On the surface energy, work function and mean nearest-neighbour distance of films that contain lanthanum

For 10 films that contain lanthanum, the surface energy, work function and mean nearest-neighbour distance were calculated with r2SCAN using the unnamed plane-wave code, and the results are gathered in the following table.

```json
[
  {"crystal": "Ac3La(111)", "crystal structure": "Cu3Au type", "film": "12.6 Å", "surface energy (J/m²)": 0.633, "work function (eV)": 3.040, "mean nearest-neighbour distance (Å)": 3.73},
  {"crystal": "LaPd2Sb2(100)", "crystal structure": "P4/nmm", "film": "4.6 Å", "surface energy (J/m²)": 0.698, "work function (eV)": 4.330, "mean nearest-neighbour distance (Å)": 2.74},
  {"crystal": "LaInCu2(110)", "crystal structure": "Heusler", "film": "4.8 Å", "surface energy (J/m²)": 0.951, "work function (eV)": 2.671, "mean nearest-neighbour distance (Å)": 2.70},
  {"crystal": "LaBiTe2O(110)", "crystal structure": "P4/nmm", "film": "6.4 Å", "surface energy (J/m²)": 0.556, "work function (eV)": 3.522, "mean nearest-neighbour distance (Å)": 2.68},
  {"crystal": "LaInO(100)", "crystal structure": "P4/nmm", "film": "6.1 Å", "surface energy (J/m²)": 0.753, "work function (eV)": 2.814, "mean nearest-neighbour distance (Å)": 2.54},
  {"crystal": "LaCoSi(100)", "crystal structure": "P4/nmm", "film": "6.0 Å", "surface energy (J/m²)": 1.304, "work function (eV)": 2.839, "mean nearest-neighbour distance (Å)": 2.47},
  {"crystal": "LaCu2Si2(100)", "crystal structure": "I4/mmm", "film": "4.2 Å", "surface energy (J/m²)": 1.488, "work function (eV)": 3.667, "mean nearest-neighbour distance (Å)": 2.47},
  {"crystal": "LaRhSi(001)", "crystal structure": "P2_13", "film": "6.3 Å", "surface energy (J/m²)": 1.385, "work function (eV)": 3.310, "mean nearest-neighbour distance (Å)": 2.47},
  {"crystal": "LaNi2Ge2(100)", "crystal structure": "I4/mmm", "film": "8.3 Å", "surface energy (J/m²)": 1.328, "work function (eV)": 3.960, "mean nearest-neighbour distance (Å)": 2.45},
  {"crystal": "LaCo2Ge(11-20)", "crystal structure": "R-3m", "film": "4.0 Å", "surface energy (J/m²)": 1.438, "work function (eV)": 3.295, "mean nearest-neighbour distance (Å)": 2.29}
]
```

The highest surface energy in the table is found for LaCu2Si2(100), namely 1.488 J/m², and the lowest for LaBiTe2O(110), namely 0.556 J/m². On the whole, crystals with a larger mean nearest-neighbour distance tend to have a lower surface energy, although the tendency is not without exceptions. An exception can be seen in LaPd2Sb2(100) compared with LaBiTe2O(110), since LaPd2Sb2(100) has a larger mean nearest-neighbour distance (2.74 Å as opposed to 2.68 Å) but a higher surface energy (0.698 J/m² as opposed to 0.556 J/m²).